Lattice parameter a, formation energy and density of crystals of space group I-4m2

Calculations with vdW-DF3-opt1 in Quantum ESPRESSO provide the lattice parameter a, formation energy and density of the 6 crystals of space group I-4m2 shown in the table below. Unlike the other quantities, the mean atomic mass is not calculated but derived from the chemical formula.

```
crystal    a (Å)  formation energy (eV/atom)  density (g/cm³)  mean atomic mass (u)
GeBi2Te4    6.17                      -0.046             7.22                 143.0
ScGeBiTe4   6.02                      -0.414             6.39                 119.6
GeSb2Te4    6.06                       0.003             6.27                 118.1
GeSb2Se4    5.68                      -0.164             5.81                  90.3
Sc2GeTe4    5.85                      -0.833             5.63                  96.1
GeSb2S4     5.45                      -0.290             4.62                  63.5
```

- In general, the mean atomic mass increases with the lattice parameter a, although the correspondence is not strict.
- GeSb2Te4 departs from this tendency. Its lattice parameter a is larger than that of ScGeBiTe4 (6.06 Å against 6.02 Å), yet its mean atomic mass is lower (118.1 u against 119.6 u).
- The mean lattice parameter a is 5.73 Å among the 3 crystals that contain antimony and 6.01 Å among those that do not.
- Of the crystals listed, GeBi2Te4 has the largest lattice parameter a, at 6.17 Å, and GeSb2S4 the smallest lattice parameter a, at 5.45 Å.
- The series GeSb2S4 5.45 Å, GeSb2Se4 5.68 Å, GeSb2Te4 6.06 Å, in which one element descends its group, shows a lattice parameter a that increases throughout.